Using CP2K with PBE, the net spin moment per atom and work function of 16 films that contain chromium were calculated, and they are listed in the following table. The calculations used crystal structures that had been relaxed beforehand with PBEsol.

```
crystal	crystal structure	film	net moment per atom (μB)	work function (eV)
Cr2AlAs(100)	P2_1	4.7 Å	0.00	4.158
Cr3S4(001)	C2/m	5.2 Å	0.17	5.404
Nb2CrFe(110)	P4/mmm	8.6 Å	0.40	4.351
TaCrO4(010)	Cmmm	9.8 Å	0.50	5.430
TiCrN2(110)	P4/mmm	4.2 Å	0.54	3.150
CrCuS2(11-20)	R3m	6.9 Å	0.75	4.672
NaCrSe2(11-20)	R-3m	3.7 Å	0.75	4.079
LiCrPBr(11-20)	P3m1	3.5 Å	0.75	4.823
TiCrSb2(11-20)	P-3m1	4.0 Å	0.81	4.858
CrCdTe2(010)	R3m	8.9 Å	0.98	4.591
CrPtSb2(10-10)	P-3m1	3.6 Å	1.05	4.744
CrSb2(001)	Pnnm	6.3 Å	1.13	4.121
Cr3Te4(110)	C2/m	3.7 Å	1.43	4.549
CrSb(10-10)	NiAs type	3.4 Å	1.55	4.676
CrSe(11-20)	NiAs type	5.5 Å	1.84	4.124
CrTe(11-20)	NiAs type	6.1 Å	1.97	4.129
```

For these crystals, knowing the net spin moment per atom says little about the work function. The work function ranges from 3.150 eV for TiCrN2(110) to 5.430 eV for TaCrO4(010).